Below are the ionisation energy and mean nearest-neighbour distance of 15 films with (100) faces, all calculated with PBEsol in GPAW.

\begin{tabular}{lrrrr}
\hline
crystal & crystal structure & film & ionisation energy (eV) & mean nearest-neighbour distance (Å) \\
\hline
In3SbAsP(100) & Imm2 & 8.7 Å & 4.7 & 2.610 \\
Pb6TeSe2S3(100) & C2/m & 12.8 Å & 4.5 & 2.821 \\
HfO2(100) & Pca2\_1 & 10.4 Å & 7.2 & 2.007 \\
TiO2(100) & P4\_2/mnm & 4.6 Å & 8.0 & 1.818 \\
BaCaZr2O6(100) & Imm2 & 8.8 Å & 5.9 & 2.100 \\
Al3SbAs2(100) & Imm2 & 6.2 Å & 5.2 & 2.485 \\
ZrTiO4(100) & C2 & 7.3 Å & 7.6 & 1.879 \\
In3AsN2(100) & Imm2 & 3.7 Å & 5.3 & 2.152 \\
LiGaSeS(100) & Pmn2\_1 & 5.8 Å & 5.9 & 2.329 \\
HfTiO4(100) & Pmn2\_1 & 7.8 Å & 7.4 & 1.850 \\
GaInS3(100) & C2/m & 8.0 Å & 6.8 & 2.367 \\
Sr2Zn2AsPF2(100) & – & 8 Å, P at the surface & 3.6 & 2.391 \\
Si3GeC2(100) & Imm2 & 8.0 Å & 5.2 & 1.954 \\
BaSrF4(100) & P4/nmm & 6.3 Å & 6.2 & 2.507 \\
K5Br2Cl3(100) & Immm & 9.0 Å & 5.8 & 3.049 \\
\hline
\end{tabular}

Looking at ionisation energy, TiO2(100) comes out highest at 8.0 eV and Sr2Zn2AsPF2(100) lowest at 3.6 eV. Broadly speaking, a crystal with a larger mean nearest-neighbour distance has a lower ionisation energy, but the pattern is not strict. BaSrF4(100) doesn't follow this. Its mean nearest-neighbour distance is larger than that of Si3GeC2(100) (2.507 Å against 1.954 Å), yet its ionisation energy, 6.2 eV, is higher than the 5.2 eV of Si3GeC2(100).